## Results for crystals that contain nitrogen: effective hole masses

This table holds calculated effective hole masses for 16 crystals that contain nitrogen. The calculations used PBEsol and were run in ABINIT 10.8.3. Mean atomic masses are taken from the formulas and are not calculated results.

```
crystal             hole mass (mₑ)  mean atomic mass (u)
GaInN2 (P-4m2)               0.116                  53.1
Sc2GaN3 (I4/mmm)             0.344                  33.6
AlB3P2N2 (P3m1)              0.378                  18.7
Sc3GaN4 (Pm)                 0.392                  32.6
AlGaPN (Pmc2_1)              0.395                  35.4
B4PN3 (P-43m)                0.416                  14.5
Y2ScInN4 (R3m)               0.427                  49.2
Y4Sc2GaInN8 (Cm)             0.564                  46.4
Y3GaN4 (Pm)                  0.595                  49.1
ZnGeN2 (R-3m)                0.622                  41.5
YAlInN3 (C2/m)               0.629                  45.5
YScAl2In2N6 (P3m1)           0.692                  41.8
ScAlInN3 (P3m1)              0.699                  38.1
Al7InN8 (P3m1)               0.799                  26.0
AlBN2 (P3m1)                 0.834                  16.5
Y2AlBN4 (Pm)                 1.521                  34.0
```

Of the crystals in the table, Y2AlBN4 has the largest effective hole mass, at 1.521 mₑ, and GaInN2 has the smallest effective hole mass, at 0.116 mₑ. There is no clear trend linking the mean atomic mass to the effective hole mass in these results. Crystals that contain aluminium (8 of them) average 0.743 mₑ in effective hole mass, while the others average 0.434 mₑ.